Computed maximum atomic spin moment and degree of spin polarisation near the Fermi level of crystals that contain hafnium

Calculations with RPBE in VASP 6.6.1 provided the maximum atomic spin moment and degree of spin polarisation near the Fermi level of the 6 crystals that contain hafnium collected in the following table. The atomic positions and cell shapes were taken from earlier relaxations carried out with PBEsol. The column for mean atomic mass is derived from the composition of each crystal rather than from the calculations.

| crystal | max. spin moment of an atom (μB) | degree of spin polarisation (%) | mean atomic mass (u) |
|---|---|---|---|
| HfCoNiSi2 (I-4m2) | 0.492 | 6 | 70.5 |
| HfFe2W (P4/mmm) | 1.151 | 62 | 118.5 |
| HfFe2 (cubic Laves) | 1.842 | 3 | 96.7 |
| HfTiCrN3 (I4mm) | 2.381 | 6 | 53.4 |
| HfVS4 (P-4m2) | 1.362 | 85 | 59.6 |
| Hf3Co3SiGe2 (P-6) | 0.232 | 5 | 98.4 |

In the present set, the degree of spin polarisation near the Fermi level offers no clear indication of the mean atomic mass. Among the crystals in the table, HfVS4 has the highest degree of spin polarisation near the Fermi level, at 85 %, and HfFe2 has the lowest degree of spin polarisation near the Fermi level, at 3 %.